## Crystals that contain zinc: calculated band gap, volume per atom and effective electron mass

Using VASP with r2SCAN, I obtained band gap, volume per atom and effective electron mass for 9 crystals that contain zinc. These are listed in the table. The mean atomic mass is given by the formula and was not part of the calculations.

<table>
<tr><th>crystal</th><th>structure</th><th>band gap (eV)</th><th>mean atomic mass (u)</th><th>volume per atom (Å³)</th><th>electron mass (mₑ)</th></tr>
<tr><td>MgZnMo2O8</td><td>P2</td><td>2.724</td><td>34.1</td><td>10.901</td><td>1.45</td></tr>
<tr><td>Zn2BeS3</td><td>R3m</td><td>3.440</td><td>39.3</td><td>17.848</td><td>0.24</td></tr>
<tr><td>Zn3PbTe2Se2</td><td>Pm</td><td>0.855</td><td>102.1</td><td>28.862</td><td>0.30</td></tr>
<tr><td>ZnCd6Te6Se</td><td>Cm</td><td>1.108</td><td>113.2</td><td>33.283</td><td>0.09</td></tr>
<tr><td>Zn2SnO4</td><td>Imma</td><td>1.546</td><td>44.8</td><td>11.652</td><td>0.24</td></tr>
<tr><td>ZnAg2GeS4</td><td>I-42m</td><td>0.998</td><td>60.2</td><td>21.415</td><td>0.18</td></tr>
<tr><td>Rb2ZnSeSO6</td><td>R-3m</td><td>4.405</td><td>40.3</td><td>15.341</td><td>0.60</td></tr>
<tr><td>Zn5HgTe6</td><td>Pm</td><td>1.193</td><td>107.8</td><td>29.630</td><td>0.09</td></tr>
<tr><td>MgZnCdO3</td><td>Cmc2_1</td><td>1.446</td><td>41.7</td><td>13.095</td><td>0.25</td></tr>
</table>

Of all the crystals, ZnCd6Te6Se has the largest volume per atom, at 33.283 Å³, and MgZnMo2O8 has the smallest, at 10.901 Å³. As a rule, the mean atomic mass is higher where the volume per atom is larger, though not in every case.

Zn2BeS3 and Zn2SnO4 are an exception. Zn2BeS3 has the larger volume per atom (17.848 Å³ against 11.652 Å³). Yet its mean atomic mass is lower, at 39.3 u against 44.8 u. The mean volume per atom is 30.592 Å³ for the 3 crystals that contain tellurium and 15.042 Å³ for those that do not.